Below are 7 crystals that contain selenium. Their effective electron mass and minimum direct gap were calculated using PBE+D3 as implemented in Quantum ESPRESSO 7.5. The crystal structures had been relaxed beforehand with PBE+D3(BJ).

| crystal | structure | electron mass (mₑ) | minimum direct gap (eV) |
|---|---|---|---|
| GaInSe2 | R3m | 0.07 | 0.33 |
| BiSbTeSe2 | R3m | 0.12 | 0.35 |
| In4Se3S | P3m1 | 0.08 | 0.39 |
| GaInSe2 | P6_3mc | 0.08 | 0.39 |
| In2SeS | P-3m1 | 0.10 | 0.58 |
| Al4Se3S | P3m1 | 0.76 | 2.20 |
| Al2SeS | P-6m2 | 0.67 | 2.38 |

In most cases a crystal with a larger effective electron mass also has a larger minimum direct gap. Not every pair fits. BiSbTeSe2 has an effective electron mass of 0.12 mₑ and In4Se3S one of 0.08 mₑ, yet the minimum direct gap of BiSbTeSe2 (0.35 eV) is smaller than that of In4Se3S (0.39 eV).